### Table of substitution energy and maximum gap near the Fermi level for point defects in crystals that contain germanium

The unnamed code was used with r2SCAN+D3(BJ) for all entries. The table holds substitution energy and maximum gap near the Fermi level. It covers 15 point defects in crystals that contain germanium.

```json
[
  {"crystal": "Hf3Ge3N8", "crystal structure": "Imm2", "defect": "O-doped, cell of 28 atoms", "substitution energy (eV)": -2.270, "max. gap near the Fermi level (eV)": 1.208},
  {"crystal": "GeO2", "crystal structure": "rutile", "defect": "Nb-doped, cell of 24 atoms", "substitution energy (eV)": -1.938, "max. gap near the Fermi level (eV)": 2.059},
  {"crystal": "GeSe2", "crystal structure": "I-42d", "defect": "Si-doped, cell of 48 atoms", "substitution energy (eV)": -0.612, "max. gap near the Fermi level (eV)": 1.847},
  {"crystal": "Si2GeN4", "crystal structure": "Imma", "defect": "O-doped, cell of 28 atoms", "substitution energy (eV)": -0.352, "max. gap near the Fermi level (eV)": 2.373},
  {"crystal": "GeBiTe3", "crystal structure": "P-31m", "defect": "Se-doped, cell of 30 atoms", "substitution energy (eV)": -0.279, "max. gap near the Fermi level (eV)": 0.694},
  {"crystal": "ZnGeAs2", "crystal structure": "I-42d", "defect": "Si-doped, cell of 40 atoms", "substitution energy (eV)": -0.209, "max. gap near the Fermi level (eV)": 0.808},
  {"crystal": "Ge3N4", "crystal structure": "P31c", "defect": "Nb-doped, cell of 28 atoms", "substitution energy (eV)": -0.039, "max. gap near the Fermi level (eV)": 2.238},
  {"crystal": "ZrGeTe4", "crystal structure": "Cmc2_1", "defect": "Sb-doped, cell of 36 atoms", "substitution energy (eV)": 0.951, "max. gap near the Fermi level (eV)": 0.370},
  {"crystal": "Cu2GeSe2S", "crystal structure": "Cmc2_1", "defect": "N-doped, cell of 36 atoms", "substitution energy (eV)": 1.384, "max. gap near the Fermi level (eV)": 0.415},
  {"crystal": "GeS2", "crystal structure": "P4_2/nmc", "defect": "I-doped, cell of 24 atoms", "substitution energy (eV)": 1.591, "max. gap near the Fermi level (eV)": 1.216},
  {"crystal": "MgGeP2", "crystal structure": "I-42d", "defect": "In-doped, cell of 40 atoms", "substitution energy (eV)": 1.789, "max. gap near the Fermi level (eV)": 1.711},
  {"crystal": "GeN2", "crystal structure": "Pa-3", "defect": "B-doped, cell of 24 atoms", "substitution energy (eV)": 2.040, "max. gap near the Fermi level (eV)": 1.834},
  {"crystal": "SiGeSn2O8", "crystal structure": "Imm2", "defect": "In-doped, cell of 48 atoms", "substitution energy (eV)": 2.467, "max. gap near the Fermi level (eV)": 2.646},
  {"crystal": "Ge", "crystal structure": "diamond", "defect": "Ta-doped, cell of 32 atoms", "substitution energy (eV)": 3.392, "max. gap near the Fermi level (eV)": 0.352},
  {"crystal": "Cd2SiGeO6", "crystal structure": "R3", "defect": "Bi-doped, cell of 40 atoms", "substitution energy (eV)": 6.739, "max. gap near the Fermi level (eV)": 1.036}
]
```

There is no clear trend between the substitution energy and the maximum gap near the Fermi level. High and low values are mixed. Split the table into two groups. The 3 crystals that contain silicon have a mean maximum gap near the Fermi level of 2.018 eV. The rest average 1.229 eV. The top value of the maximum gap near the Fermi level belongs to In-doped SiGeSn2O8: 2.646 eV. The bottom value belongs to Ta-doped Ge: 0.352 eV. All defects here carry no charge. Atoms are exchanged with the pure elements.